For 7 crystals of space group P4/nmm that contain nitrogen, the volume per atom, lattice parameter c and density were calculated with CHGNet 0.3.0 using the chgnet package, and the results are collected below. Unlike the other columns, the mean atomic mass is not computed but simply read off from the formula.

| crystal | volume per atom (Å³) | mean atomic mass (u) | c (Å) | density (g/cm³) |
|---|---|---|---|---|
| ScAlN2 | 10.2 | 25 | 8.46 | 4.09 |
| TiAlN2 | 9.1 | 26 | 8.33 | 4.70 |
| LaNiBN | 13.0 | 56 | 7.64 | 7.08 |
| NbCrN | 11.4 | 53 | 7.23 | 7.74 |
| TiPbN2 | 14.8 | 71 | 7.83 | 7.96 |
| ZrPbN2 | 17.0 | 82 | 8.41 | 7.98 |
| HfPbN2 | 16.8 | 103 | 8.45 | 10.21 |

The lattice parameter c ranges from 7.23 Å for NbCrN up to 8.46 Å for ScAlN2. In this table, the volume per atom and the lattice parameter c show no clear relation. In the series TiPbN2 7.83 Å, ZrPbN2 8.41 Å, HfPbN2 8.45 Å, only one element changes, moving down its group, and the lattice parameter c goes up at every step.